The Debye temperature and Poisson's ratio of crystals that contain boron

In the table below are the Debye temperature and Poisson's ratio of 18 crystals that contain boron. These values were not taken from elsewhere but calculated by us with PET-OMAD-S+D3(BJ) in UPET.

```
crystal	structure	elastic Debye temperature (K)	Poisson's ratio
B2AsN	P-4m2	834.8	0.213
GaAg2BTeSe3	P1	218.5	0.343
B5SbAs2P2	I-4m2	649.9	0.200
Al4B3As6N	R3m	408.1	0.307
AlBAsN	R3m	654.9	0.257
Al2B2AsP3	Amm2	557.0	0.281
GaAg2BTe4	I-4	190.6	0.363
AlB2Sb3	C222_1	356.5	0.254
In2BN3	Cmc2_1	546.6	0.290
AlB3P4	P-4m2	764.0	0.241
GaInBN3	Cm	480.4	0.360
ScAl3B4N8	Pm	902.8	0.300
Al2In4B2Sb3As5	C2	268.9	0.305
B4AsN3	P-43m	1169.3	0.188
Zn6AlGa2BN8	P1	355.9	0.368
BAs	zinc blende	630.5	0.187
GaB2Sb2As	Imm2	383.5	0.244
Al2In4B2Sb3As5	Pm	264.0	0.309
```

As the Poisson's ratio becomes higher, the Debye temperature generally becomes lower, though a few crystals may depart from this pattern. The comparison between ScAl3B4N8 and BAs runs the other way. Although the Poisson's ratio of ScAl3B4N8 is higher, at 0.300 against 0.187, its Debye temperature is higher, at 902.8 K against 630.5 K.